For 12 point defects in crystals that contain sulfur, the change in volume per atom and distance to the site's neighbours were computed at the PBE level with VASP 6.6.1. The values are given in the table.

| crystal | crystal structure | defect | change in volume (%) | mean distance to neighbours (Å) |
|---|---|---|---|---|
| Zn5HgTeS5 | P3m1 | Ga-doped, cell of 36 atoms | 1.4 | 2.53 |
| KFeS2 | C2/c | Sb-doped, cell of 32 atoms | 1.3 | 2.52 |
| Cd3TeSeS | P3m1 | Br-doped, cell of 36 atoms | 2.8 | 3.00 |
| Zn3HgS4 | P3m1 | 25% Br, +0.75% biaxial strain in the (0001) plane | 12.1 | 2.84 |
| Sn2Pb3SeS4 | Cm | Ga-doped, cell of 30 atoms | -1.5 | 2.90 |
| Cd2HgSeS2 | P3m1 | Cl-doped, cell of 36 atoms | 2.2 | 2.95 |
| CuAgS | Cmcm | 12.5% Zn | 3.0 | 2.32 |
| FeS2 | Pa-3 | Co-doped, cell of 24 atoms | 0.1 | 2.28 |
| ZnCd5Se5S | Cm | 20% Au | -2.1 | 2.60 |
| SnS2 | Fd-3m | Bi-doped, cell of 24 atoms | 2.0 | 2.76 |
| CsLiSO4 | P6_3 | Rb-doped, cell of 28 atoms | -1.7 | 3.16 |
| In2S3 | R-3c | Pb-doped, cell of 30 atoms | 1.9 | 2.83 |

The calculations placed Zn3HgS4 with 25% Br at the top of the range in change in volume per atom, with 12.1 %, and ZnCd5Se5S with 20% Au at the bottom, with -2.1 %. The values gave no indication of a clear link between the distance to the site's neighbours and the change in volume per atom. The 3 crystals that contain mercury had a mean change in volume per atom of 5.2 %, compared with 0.6 % for the others. The change in volume per atom of Zn3HgS4 with 25% Br (12.1 %) and that of Pb-doped In2S3 (1.9 %) differed clearly, although their distance to the site's neighbours was nearly the same, at 2.84 Å and 2.83 Å.